**Crystals that contain tellurium, transverse speed of sound and Young's modulus from calculation**

The table lists the transverse speed of sound and Young's modulus of 15 crystals that contain tellurium, calculated with PET-OMAD-S in UPET.

| crystal | structure | transverse speed of sound (km/s) | Young's modulus (GPa) |
|---|---|---|---|
| Mg4TeS3 | Pm-3m | 3.59 | 106.77 |
| Ge2Sn2TeSe3 | P4/mmm | 1.96 | 60.77 |
| Li2YSbTe4 | P2/m | 2.06 | 57.37 |
| Sr4Te3Se | Pm-3m | 2.14 | 56.35 |
| Li2YSbTe2Se2 | P2/m | 2.08 | 55.89 |
| SbAs3Te5Se | Cm | 1.72 | 49.41 |
| Zn3HgTe2Se2 | P3m1 | 1.57 | 42.22 |
| ZnCd4Te3Se2 | Imm2 | 1.65 | 42.22 |
| AgAuHgSiTe4 | I-4 | 1.41 | 38.70 |
| WSnTe2Se2 | P-1 | 1.46 | 38.16 |
| CdTe | wurtzite | 1.50 | 35.38 |
| Mg4Te3S | Cm | 1.84 | 32.27 |
| CdHg5Te6 | P31m | 1.19 | 29.22 |
| K8Te3Se | Pm-3m | 1.70 | 18.86 |
| Rb6Te2Se | Immm | 1.40 | 16.82 |

The data show a general trend of transverse speed of sound rising with Young's modulus. AgAuHgSiTe4 deviates from this trend: its Young's modulus (38.70 GPa) exceeds that of K8Te3Se (18.86 GPa), yet its transverse speed of sound (1.41 km/s) is lower than that of K8Te3Se (1.70 km/s). Another exception concerns Zn3HgTe2Se2 and Mg4Te3S. Although Zn3HgTe2Se2 has the higher Young's modulus of the two (42.22 GPa against 32.27 GPa), the transverse speed of sound of Zn3HgTe2Se2 is lower (1.57 km/s against 1.84 km/s). The Young's modulus of Mg4TeS3, 106.77 GPa, is the maximum of the set. The minimum, 16.82 GPa, belongs to Rb6Te2Se. These calculations do not establish whether all of these crystals can be synthesised. Some are known only as computed structures.